Density of states near the Fermi level and mean nearest-neighbour distance of crystals of two elements

The rows hold 8 crystals of two elements. Their density of states near the Fermi level and mean nearest-neighbour distance are calculated values, obtained with LDA in GPAW.

| crystal | DOS within 0.2 eV of the Fermi level (states/eV per atom) | mean nearest-neighbour distance (Å) |
|---|---|---|
| ZnSe (NiAs type) | 0.11 | 2.612 |
| TaN (wurtzite) | 0.23 | 1.952 |
| Hg2H (CdI2 type) | 0.24 | 2.376 |
| Al6Ag (R-3) | 0.35 | 2.802 |
| YIn3 (Cu3Au type) | 0.47 | 3.182 |
| TaSi (I-4m2) | 0.51 | 2.500 |
| NbW (Fd-3m) | 0.58 | 2.751 |
| ZnCo (CsCl type) | 1.44 | 2.423 |

ZnCo has the highest density of states near the Fermi level in the table, 1.44 states/eV per atom. ZnSe has the lowest density of states near the Fermi level, 0.11 states/eV per atom. In this table the mean nearest-neighbour distance neither rises nor falls with the density of states near the Fermi level in any clear way.